I ran r2SCAN calculations in VASP for 9 crystals of four elements, and the table gives the band gap on the k-point mesh and maximum atomic spin moment that came out of them. For the structures themselves I relied on a prior relaxation with PBE+U. Gaps under 0.1 eV are given as zero. Unlike the other columns, the mean atomic mass follows from the formula alone. Not all of these crystals are known to be makeable, and calculations of this kind cannot settle that. Some exist only on paper.

\begin{tabular}{lrrrr}
\hline
crystal & structure & gap on the k-point mesh (eV) & mean atomic mass (u) & max. spin moment of an atom (μB) \\
\hline
Ba2Ni2CuO5 & Cmmm & 0.14 & 53.56 & 1.50 \\
Mn6CoBiO12 & P1 & 0.00 & 39.48 & 3.90 \\
CrCuAgF6 & P4\_2nm & 0.11 & 37.49 & 2.88 \\
VMnAgF6 & C2 & 0.00 & 36.42 & 4.63 \\
LaMnBO5 & P3\_1 & 0.83 & 35.58 & 2.77 \\
ScMn3CuO8 & P6\_3mc & 0.38 & 30.87 & 3.06 \\
LiMnCoO3 & P-1 & 0.25 & 28.13 & 3.66 \\
SrMnC2O6 & R-3m & 3.30 & 26.26 & 4.56 \\
Li2ZnNiF7 & Ima2 & 0.59 & 24.63 & 2.20 \\
\hline
\end{tabular}

A larger band gap on the k-point mesh usually goes with a lower mean atomic mass here. Ba2Ni2CuO5 and VMnAgF6 go against this: with 0.14 eV against 0.00 eV, Ba2Ni2CuO5 has the larger band gap on the k-point mesh, while its mean atomic mass (53.56 u) is higher than that of VMnAgF6 (36.42 u). Comparing LaMnBO5 with LiMnCoO3 gives another exception. With 0.83 eV against 0.25 eV, the band gap on the k-point mesh of LaMnBO5 is larger, whereas its mean atomic mass is higher: 35.58 u against 28.13 u.